**Results on minimum direct gap, ionisation energy and electron affinity for films with (110) faces that contain tellurium**

Below are the minimum direct gap, ionisation energy and electron affinity of 8 films with (110) faces that contain tellurium. All values come from HSE06@PBE calculations run in GPAW. All structures come from an earlier relaxation with PBEsol.

```
crystal          crystal structure                     film  minimum direct gap (eV)  ionisation energy (eV)  electron affinity (eV)
PbTe(110)                rock salt                   18.2 Å                      1.1                     4.9                     3.8
Sn3TeSe3S2(110)                  –   8 Å, Te at the surface                      1.0                     5.8                     4.8
Pb5TeS4(110)                  I4/m                   13.4 Å                      1.4                     4.6                     3.3
Be3Te2S(110)                     –   12 Å, S at the surface                      2.6                     5.5                     3.2
BaTe(110)                        –  10 Å, Ba at the surface                      2.5                     4.5                     2.2
ZnCdTeSe(110)                    –   9 Å, Se at the surface                      2.0                     5.9                     3.9
ZnTe(110)              zinc blende                   10.7 Å                      2.6                     5.6                     3.1
SrTe(110)                rock salt                   14.0 Å                      2.4                     4.6                     2.3
```

For electron affinity, the range runs from 2.2 eV for BaTe(110) up to 4.8 eV for Sn3TeSe3S2(110). Crystals with a larger electron affinity mostly have a smaller minimum direct gap, though not in every case. For Be3Te2S(110) and SrTe(110), things go the other way: Be3Te2S(110) leads in electron affinity with 3.2 eV against 2.3 eV, but its minimum direct gap is larger, at 2.6 eV compared with 2.4 eV.